### The band gaps of crystals that contain tin from calculation

We calculated the band gaps of 9 crystals that contain tin with HSEsol in VASP 6.6.1 and list the results below. All structures were first relaxed with PBE and then used for these calculations. The mean atomic mass is not a calculated result but follows directly from the chemical formula.

| crystal | structure | band gap (eV) | mean atomic mass (u) |
|---|---|---|---|
| Hf3SnO8 | I-42m | 5.12 | 65.18 |
| BaTiSnPbO6 | Ama2 | 4.15 | 60.71 |
| Ti2SiSnO8 | I-4m2 | 3.74 | 30.88 |
| HfSnPb2O6 | Pmm2 | 3.40 | 80.76 |
| ZrHfSn2Pb4O12 | Amm2 | 3.37 | 76.40 |
| HfSn3O8 | Pmmm | 2.93 | 55.22 |
| FeSnF4 | Cmmm | 2.65 | 41.76 |
| WSnO5 | Pm | 1.68 | 54.65 |
| Sn2Pb3SeS4 | Cm | 0.39 | 106.62 |

The band gap and the mean atomic mass show no clear relation in this table. The band gap ranges from 0.39 eV for Sn2Pb3SeS4 to 5.12 eV for Hf3SnO8. Of the crystals listed, 4 contain hafnium. Their band gap averages 3.71 eV, that of the others 2.52 eV.